The table below lists the distance to the site's neighbours, change in volume per atom and substitution energy of 10 lead-doped crystals, as calculated with MACE-MPA-0 in MACE.

<table>
<tr><th>crystal</th><th>crystal structure</th><th>defect</th><th>mean distance to neighbours (Å)</th><th>change in volume (%)</th><th>substitution energy (eV)</th></tr>
<tr><td>Sc3InN4</td><td>P4/mmm</td><td>Pb-doped, cell of 32 atoms</td><td>2.3591</td><td>1.468</td><td>2.1</td></tr>
<tr><td>ZrHfTi2N4</td><td>P2/m</td><td>Pb-doped, cell of 32 atoms</td><td>2.4052</td><td>2.705</td><td>7.1</td></tr>
<tr><td>HfTiBN</td><td>R3m</td><td>Pb-doped, cell of 28 atoms</td><td>2.4567</td><td>2.172</td><td>5.5</td></tr>
<tr><td>Ni3Sn</td><td>P6_3/mmc</td><td>Pb-doped, cell of 24 atoms</td><td>2.6965</td><td>1.181</td><td>1.3</td></tr>
<tr><td>AlAs</td><td>zinc blende</td><td>Pb-doped, cell of 54 atoms</td><td>2.7102</td><td>0.962</td><td>1.8</td></tr>
<tr><td>WMoSi3Ge</td><td>P4mm</td><td>Pb-doped, cell of 24 atoms</td><td>2.8178</td><td>5.018</td><td>6.6</td></tr>
<tr><td>MgSc2S4</td><td>spinel</td><td>Pb-doped, cell of 28 atoms</td><td>2.8294</td><td>2.518</td><td>4.5</td></tr>
<tr><td>CaAl2</td><td>cubic Laves</td><td>Pb-doped, cell of 24 atoms</td><td>2.9770</td><td>2.429</td><td>0.5</td></tr>
<tr><td>Si</td><td>I4_1/amd</td><td>Pb-doped, cell of 32 atoms</td><td>3.1144</td><td>6.510</td><td>1.2</td></tr>
<tr><td>LiCdC12</td><td>P6/mmm</td><td>Pb-doped, cell of 56 atoms</td><td>3.5953</td><td>-4.831</td><td>2.6</td></tr>
</table>

The largest change in volume per atom is found for Pb-doped Si and the smallest for Pb-doped LiCdC12. In this table, the change in volume per atom and the substitution energy show no clear relation. Only neutral defects are treated, and the exchange of atoms is taken with respect to the pure elements.